Mean nearest-neighbour distance, basal-plane product of resistivity and mean free path, density of states near the Fermi level and Drude plasma energy for a set of crystals that contain ruthenium

Calculated mean nearest-neighbour distance, basal-plane product of resistivity and mean free path, density of states near the Fermi level and Drude plasma energy are given for 12 crystals that contain ruthenium, using PBE as implemented in VASP.

```
crystal            mean nearest-neighbour distance (Å)  basal-plane product of resistivity and mean free path (×10⁻¹⁶ Ω m²)  DOS within 0.2 eV of the Fermi level (states/eV per atom)  Drude plasma energy (eV)
NiRu2 (CdI2 type)                                 2.62                                                                3.971                                                      1.439                       7.2
CoNiRu2 (P3m1)                                    2.53                                                                6.245                                                      1.226                       5.7
TiCoCuRu (P4mm)                                   2.55                                                               10.310                                                      1.093                       3.9
RhRu (P-3m1)                                      2.64                                                                4.526                                                      1.073                       7.3
Co2CuRu (P-6m2)                                   2.53                                                                6.444                                                      0.980                       5.5
IrRu2 (CdI2 type)                                 2.67                                                                3.773                                                      0.969                       9.0
Al3RhRu2 (P-3m1)                                  2.59                                                               10.491                                                      0.526                       5.6
ZrCoRuSi2 (I-4m2)                                 2.45                                                               17.032                                                      0.497                       4.3
LaRu2Ge2 (I4/mmm)                                 2.63                                                               26.245                                                      0.479                       3.9
BaRu2Bi2 (I4/mmm)                                 2.89                                                               43.745                                                      0.404                       2.2
YRu2P2 (I4/mmm)                                   2.50                                                               20.276                                                      0.385                       4.2
Al3NiRu (I4mm)                                    2.53                                                               12.694                                                      0.318                       4.0
```

In general, basal-plane product of resistivity and mean free path falls as Drude plasma energy rises in this set. For ZrCoRuSi2 and TiCoCuRu, the trend is reversed: 4.3 eV against 3.9 eV in Drude plasma energy, but 17.032 ×10⁻¹⁶ Ω m² against 10.310 ×10⁻¹⁶ Ω m² in basal-plane product of resistivity and mean free path, so the basal-plane product of resistivity and mean free path of ZrCoRuSi2 is larger. With 9.0 eV, the Drude plasma energy of IrRu2 is the highest in the set. At the other end, BaRu2Bi2 has 2.2 eV.